### Results for crystals of four elements: mean nearest-neighbour distance and density

Here are the mean nearest-neighbour distance and density of 21 crystals of four elements. None of these values is taken from experiment: each comes from my own PBEsol calculation in Quantum ESPRESSO 7.5.

| crystal | mean nearest-neighbour distance (Å) | density (g/cm³) |
|---|---|---|
| InCuSnO4 (Pmc2_1) | 2.10 | 7.24 |
| In4SbAsP2 (Cm) | 2.59 | 5.29 |
| InBSCl4 (F-43m) | 2.34 | 3.02 |
| TiRu2BiO6 (R3) | 2.01 | 8.00 |
| TiCo2NiSi2 (Pmc2_1) | 2.29 | 6.59 |
| TiV2AgO6 (Cm) | 1.93 | 4.39 |
| CdHg3Te2S2 (Cmm2) | 2.62 | 7.21 |
| AlGaIn2P4 (P3m1) | 2.42 | 4.11 |
| AlIn3Sb2As2 (Fmm2) | 2.60 | 5.33 |
| Ga5InAs5P (P3m1) | 2.45 | 5.20 |
| K2NaGaAs2 (Ibam) | 2.85 | 3.29 |
| ZrTaPC (P4/mmm) | 2.41 | 9.16 |
| AlIn3Sb2P2 (R3m) | 2.61 | 4.94 |
| Zn2AgH3O (P4/mmm) | 1.98 | 5.57 |
| Na2AlCoO4 (C2/m) | 2.02 | 4.32 |
| In8SbAs2P5 (R3m) | 2.57 | 5.15 |
| Cd2HgTe2Se (P3m1) | 2.73 | 6.49 |
| CaMgSc4Se8 (F-43m) | 2.65 | 4.07 |
| Ba4SiGe3O12 (P1) | 1.89 | 4.95 |
| InBPN (R3m) | 1.81 | 5.17 |
| GaIn2SbP2 (Imm2) | 2.47 | 5.11 |

I looked for a connection between the density and the mean nearest-neighbour distance but see none that is clear. Although InCuSnO4 and CdHg3Te2S2 have nearly equal densities, 7.24 g/cm³ and 7.21 g/cm³, their mean nearest-neighbour distances of 2.10 Å and 2.62 Å are clearly different. The density is highest for ZrTaPC, with 9.16 g/cm³, and lowest for InBSCl4, with 3.02 g/cm³. Whether all of these crystals can be made is not something these calculations show, and some exist only on paper.